**Results for crystals of space group P2/m: maximum atomic spin moments**

Here we turn to 14 crystals of space group P2/m. Their maximum atomic spin moments, as listed in the table, come from calculations with LDA performed in SIESTA. The crystal structures had been relaxed beforehand with PBEsol. The column for mean atomic mass stands apart from the others, being derived from the formula rather than calculated.

| crystal | max. spin moment of an atom (μB) | mean atomic mass (u) |
|---|---|---|
| MnFePd3Pt3 | 3.644 | 126.9 |
| CoRh | 1.456 | 80.9 |
| VCuI2F | 2.564 | 77.5 |
| VNiI2F | 2.403 | 76.5 |
| MnFeCo3Pd3 | 3.214 | 75.9 |
| LiVI2F | 2.677 | 66.1 |
| Mn3Ni2Pd | 3.663 | 64.8 |
| Co5Ni | 1.562 | 58.9 |
| CoNiPd2O4 | 0.319 | 49.3 |
| HfTi2VS8 | 0.589 | 48.5 |
| HfNb2VO8 | 1.831 | 45.3 |
| Ti2NbVS8 | 0.680 | 41.3 |
| ZrTi2VS8 | 0.590 | 41.2 |
| MnCoP4 | 0.428 | 39.6 |

No crystal in the table exceeds Mn3Ni2Pd in maximum atomic spin moment (3.663 μB), and none falls below CoNiPd2O4 (0.319 μB). Where the mean atomic mass is higher, the maximum atomic spin moment is usually larger too.

A comparison of CoRh with Mn3Ni2Pd runs the other way. With 80.9 u against 64.8 u, the mean atomic mass of CoRh is higher, while its maximum atomic spin moment, 1.456 μB against 3.663 μB, is smaller. Taken together, the 3 crystals that contain sulfur reach a mean maximum atomic spin moment of 0.620 μB. For the remaining crystals the mean is 2.160 μB.